Calculated density, formation energy and volume per atom of crystals that contain tungsten

For 11 crystals that contain tungsten, the density, formation energy and volume per atom were calculated with r2SCAN in GPAW 26.7.0 and are given below. Mean atomic masses are taken from the chemical formula, not calculated.

```json
[
  {"crystal": "HfWO4", "structure": "P2_1", "mean atomic mass (u)": 71.05, "density (g/cm³)": 10.8, "formation energy (eV/atom)": -2.716, "volume per atom (Å³)": 10.91},
  {"crystal": "ZrWC2", "structure": "P-6m2", "mean atomic mass (u)": 74.77, "density (g/cm³)": 10.9, "formation energy (eV/atom)": -0.501, "volume per atom (Å³)": 11.38},
  {"crystal": "TaWSi2C4", "structure": "P3m1", "mean atomic mass (u)": 58.63, "density (g/cm³)": 8.2, "formation energy (eV/atom)": 0.052, "volume per atom (Å³)": 11.87},
  {"crystal": "Ti3Al2W3C4", "structure": "P-3m1", "mean atomic mass (u)": 66.43, "density (g/cm³)": 9.0, "formation energy (eV/atom)": -0.563, "volume per atom (Å³)": 12.28},
  {"crystal": "WMoC", "structure": "Pna2_1", "mean atomic mass (u)": 97.27, "density (g/cm³)": 13.0, "formation energy (eV/atom)": -0.127, "volume per atom (Å³)": 12.43},
  {"crystal": "HfWO5", "structure": "Pm", "mean atomic mass (u)": 63.19, "density (g/cm³)": 8.2, "formation energy (eV/atom)": -2.812, "volume per atom (Å³)": 12.85},
  {"crystal": "Ba2WMoO6", "structure": "Fm-3m", "mean atomic mass (u)": 65.04, "density (g/cm³)": 8.0, "formation energy (eV/atom)": -2.637, "volume per atom (Å³)": 13.56},
  {"crystal": "W3MoSi7Ge", "structure": "Pmm2", "mean atomic mass (u)": 76.39, "density (g/cm³)": 9.3, "formation energy (eV/atom)": -0.283, "volume per atom (Å³)": 13.67},
  {"crystal": "W3Si4Ge2", "structure": "Fmm2", "mean atomic mass (u)": 89.90, "density (g/cm³)": 10.7, "formation energy (eV/atom)": -0.142, "volume per atom (Å³)": 14.01},
  {"crystal": "W5Mo3", "structure": "P2", "mean atomic mass (u)": 150.88, "density (g/cm³)": 15.8, "formation energy (eV/atom)": -0.002, "volume per atom (Å³)": 15.87},
  {"crystal": "KW3", "structure": "Fm-3m", "mean atomic mass (u)": 147.65, "density (g/cm³)": 13.8, "formation energy (eV/atom)": 1.811, "volume per atom (Å³)": 17.80}
]
```

Crystals with a higher mean atomic mass tend to have a higher density as well. Compare W3MoSi7Ge and HfWO4: mean atomic mass 76.39 u and 71.05 u, density 9.3 g/cm³ and 10.8 g/cm³. Despite the higher mean atomic mass, W3MoSi7Ge has the lower density. W3MoSi7Ge has the heavier atoms but is the less dense of the two, because they take up more room: 13.67 Å³ per atom against 10.91 Å³ for HfWO4.